Below are the density of states near the Fermi level, maximum atomic spin moment and work function of 12 films with (110) faces. Every value was computed with PBE using GPAW.

| crystal | crystal structure | film | DOS within 0.2 eV of the Fermi level (states/eV per atom) | max. spin moment of an atom (μB) | work function (eV) |
|---|---|---|---|---|---|
| Co(110) | fcc | 6.2 Å | 1.2 | 1.9 | 3.462 |
| MnAlNiPd(110) | P4mm | 4.2 Å | 0.6 | 3.7 | 4.498 |
| Ni(110) | fcc | 11.2 Å | 1.8 | 0.8 | 4.519 |
| FeNi3B2(110) | Fmm2 | 3.6 Å | 0.8 | 2.5 | 4.532 |
| MnAlAu2(110) | Heusler | 6.8 Å | 0.5 | 3.9 | 4.543 |
| FeCoNi2B2(110) | Fmm2 | 5.4 Å | 0.9 | 2.6 | 4.567 |
| CoCu2(110) | fluorite | 5.9 Å | 1.2 | 1.7 | 4.609 |
| MnGaFePt(110) | F-43m | 6.3 Å | 1.1 | 3.5 | 4.675 |
| Fe(110) | bcc | 12.0 Å | 1.1 | 2.5 | 4.790 |
| FeRu(110) | CsCl type | 8.4 Å | 1.5 | 2.8 | 4.802 |
| CoNi3B2(110) | Fmm2 | 5.4 Å | 1.0 | 1.0 | 4.817 |
| NiCu(110) | CsCl type | 4.0 Å | 1.5 | 0.5 | 4.918 |

Crystals with a higher density of states near the Fermi level mostly show a smaller maximum atomic spin moment, with some exceptions. This does not hold for FeRu(110) and CoNi3B2(110). The density of states near the Fermi level of FeRu(110) is higher (1.5 states/eV per atom against 1.0 states/eV per atom), but its maximum atomic spin moment of 2.8 μB is larger than the 1.0 μB of CoNi3B2(110). Likewise, MnGaFePt(110) and FeNi3B2(110) do not follow the trend. The density of states near the Fermi level of MnGaFePt(110) is higher, at 1.1 states/eV per atom against 0.8 states/eV per atom for FeNi3B2(110), yet the maximum atomic spin moment of MnGaFePt(110), 3.5 μB, is larger than that of FeNi3B2(110), 2.5 μB.